## Crystals of space group Fm-3m that contain oxygen: band gap and lattice parameter a

For 7 crystals of space group Fm-3m that contain oxygen, the table gives the band gap and lattice parameter a obtained from r2SCAN calculations in the unnamed code. The mean atomic mass is not a calculated result but follows from the formula.

```
crystal,band gap (eV),mean atomic mass (u),a (Å)
K2TaNbO6,2.24,45,7.99
Ba2TiSnO6,3.41,54,8.12
Ba2ZrSnO6,4.79,58,8.33
Ba2ScHfO6,0.00,59,8.36
Ba2ZrTiO6,2.81,51,8.19
Ba2ScTiO6,0.00,46,8.17
Ba2CeRuO6,0.00,61,8.43
```

Taken over the whole table, a larger lattice parameter a is mostly found together with a higher mean atomic mass. An exception is Ba2TiSnO6 against Ba2ZrTiO6: Ba2TiSnO6 has the higher mean atomic mass of the two (54 u against 51 u), yet its lattice parameter a of 8.12 Å is smaller than that of Ba2ZrTiO6 (8.19 Å). At 8.43 Å, the lattice parameter a of Ba2CeRuO6 is the largest in the set. That of K2TaNbO6, 7.99 Å, is the smallest.